### Crystals that contain arsenic: longitudinal speed of sound, bulk modulus and formation energy

The workflow computed longitudinal speed of sound, bulk modulus and formation energy for 17 crystals that contain arsenic. It used PET-OMAD-S as the method and UPET as the program. The results are collected in the following table. The mean atomic mass is not a calculated result. It follows directly from the chemical formula.

```
crystal         structure  longitudinal speed of sound (km/s)  bulk modulus (GPa)  formation energy (eV/atom)  mean atomic mass (u)
TaNbSbAs             Imm2                                 4.9              155.25                       -0.38                117.63
AlIn4Sb4As           R-3m                                 3.4               55.30                        0.00                104.82
Al2In2Sb3As          Fmm2                                 4.1               49.91                       -0.13                 90.48
AlGaIn2Sb2As2          Cm                                 4.0               50.80                       -0.15                 89.96
In2CdSnAs3P            P1                                 4.0               54.46                       -0.13                 89.56
In4Cu2AsPSe4         C222                                 4.0               59.37                       -0.33                 84.01
Ga4In3As5N2           R3m                                 4.2               70.59                       -0.06                 73.28
Nb2AsP               Imm2                                 6.2              166.70                       -0.92                 72.93
Al4Ga2Sb3As3           Cm                                 4.6               55.89                       -0.23                 69.79
AlIn4AsP4             R3m                                 4.8               64.49                       -0.25                 68.51
GaIn3AsN3            Amm2                                 5.0              106.45                       -0.02                 66.39
AlGaIn4AsP5            Cm                                 5.0               67.65                       -0.27                 65.48
Al5Sb3As2            Imm2                                 4.9               56.60                       -0.23                 65.00
Al5In3Sb2As2P4         Cm                                 5.0               62.74                       -0.27                 62.29
AlGa7As5P3             Cm                                 5.1               69.86                       -0.35                 61.41
Ga3AsP2              Imm2                                 5.3               72.48                       -0.37                 57.67
MgSiAs2            Pna2_1                                 5.1               59.44                       -0.28                 50.56
```

The highest bulk modulus in the table is that of Nb2AsP, 166.70 GPa. The lowest is that of Al2In2Sb3As, 49.91 GPa. In this table, a higher bulk modulus tends to go with a higher longitudinal speed of sound. The tendency has exceptions. Compare TaNbSbAs with MgSiAs2. The bulk modulus is 155.25 GPa for TaNbSbAs and 59.44 GPa for MgSiAs2, so it is higher for TaNbSbAs. The longitudinal speed of sound is 4.9 km/s for TaNbSbAs and 5.1 km/s for MgSiAs2, which is lower for TaNbSbAs. Averaged over the 9 crystals that contain aluminium, the bulk modulus is 59.25 GPa. Averaged over the others, it is 93.09 GPa. For AlIn4Sb4As the bulk modulus is 55.30 GPa, and for Al4Ga2Sb3As3 it is 55.89 GPa. These are close. The longitudinal speed of sound is 3.4 km/s and 4.6 km/s, which is a clear difference.